Below are defect formation energy and outward shift of the neighbours of 9 point defects in crystals that contain germanium. The values come from r2SCAN calculations run in the unnamed code.

| crystal | crystal structure | defect | defect formation energy (eV) | mean outward shift of neighbours (Å) |
|---|---|---|---|---|
| SiGe3Sn2N8 | R3m | Sn vacancy (6-fold site), cell of 27 atoms | 6.7 | 0.0 |
| Si5GeN8 | Pm | N vacancy (site 3 of 8), cell of 27 atoms | 3.8 | -0.1 |
| Si6GeSnO16 | C2 | O vacancy (site 4 of 8), cell of 23 atoms | 3.7 | -0.1 |
| Si3GeO8 | Cmmm | Ge-on-Si antisite (site 1 of 2), cell of 48 atoms | 3.3 | 0.1 |
| InAgGeSe4 | I-4 | Ag vacancy, cell of 34 atoms | 1.3 | -0.2 |
| Si5Ge3Sn6 | Cm | Sn vacancy (site 6 of 6), cell of 27 atoms | 1.3 | -0.7 |
| Si3Ge3Sn2 | Pm | Sn-on-Si antisite (next to 1 Ge and 3 Sn), cell of 32 atoms | 0.4 | 0.2 |
| Ti4Si5Ge3 | C2 | Ti-on-Ge antisite (site 3 of 3), cell of 36 atoms | 0.3 | 0.0 |
| Ge2Sn3 | R-3m | Ge-on-Sn antisite (next to 3 Ge and 1 Sn), cell of 30 atoms | 0.2 | -0.1 |

The table gives no clear connection between defect formation energy and outward shift of the neighbours. Defect formation energy is highest for the Sn vacancy in SiGe3Sn2N8, at 6.7 eV, and lowest for the Ge-on-Sn antisite in Ge2Sn3, at 0.2 eV.

Defects are neutral, and the pure elements serve as the source and sink for exchanged atoms.